Data brief: volume per atom, formation energy and density of crystals that contain gold

Below are volume per atom, formation energy and density of 14 crystals that contain gold. None of the values is measured. They were computed in UPET with PET-MAD-S 1.6. The formula determines the mean atomic mass. No calculation was involved.

```
crystal      structure  volume per atom (Å³)  formation energy (eV/atom)  mean atomic mass (u)  density (g/cm³)
InCuAg2Au          R3m                 17.55                      0.0768                118.22           11.186
InAg7Au2Sn2       Amm2                 19.33                      0.0721                125.11           10.748
InCuAu2           P3m1                 17.89                      0.0633                143.08           13.278
AuPd3             Pmm2                 15.72                      0.0052                129.06           13.631
Cu2AuAsTe4       P-42m                 28.19                     -0.0224                113.67            6.695
In4CuAu           I422                 20.92                     -0.0871                119.97            9.520
RbLiAu2         P4/mmm                 23.12                     -0.3045                121.59            8.734
Li7AgAuN3          R3m                 11.57                     -0.3538                 32.95            4.731
Ga2AgAuS4          I-4                 21.35                     -0.5592                 71.57            5.567
Al2AgAuS4          I-4                 21.07                     -0.8297                 60.88            4.798
SrAuAs        P6_3/mmc                 24.73                     -1.0543                119.84            8.046
Ba2AuP         Heusler                 30.55                     -1.0846                125.65            6.830
Na2AuBr2Cl        P3m1                 24.65                     -1.2475                 73.03            4.920
CsRbInAuCl6      F-43m                 28.92                     -1.5177                 74.29            4.265
```

Sorting by density roughly sorts by mean atomic mass too. The crystals with a higher density mostly show a higher mean atomic mass. InCuAg2Au and Ba2AuP form an exception. InCuAg2Au has a higher density (11.186 g/cm³ against 6.830 g/cm³). Its mean atomic mass is lower all the same (118.22 u against 125.65 u). Ba2AuP is the less dense crystal. Its mean atomic mass is higher than that of InCuAg2Au. The cause is volume. Ba2AuP has 30.55 Å³ per atom, InCuAg2Au only 17.55 Å³. Density follows from mean atomic mass over volume per atom. AuPd3 has the highest density in the table: 13.631 g/cm³. CsRbInAuCl6 has the lowest: 4.265 g/cm³.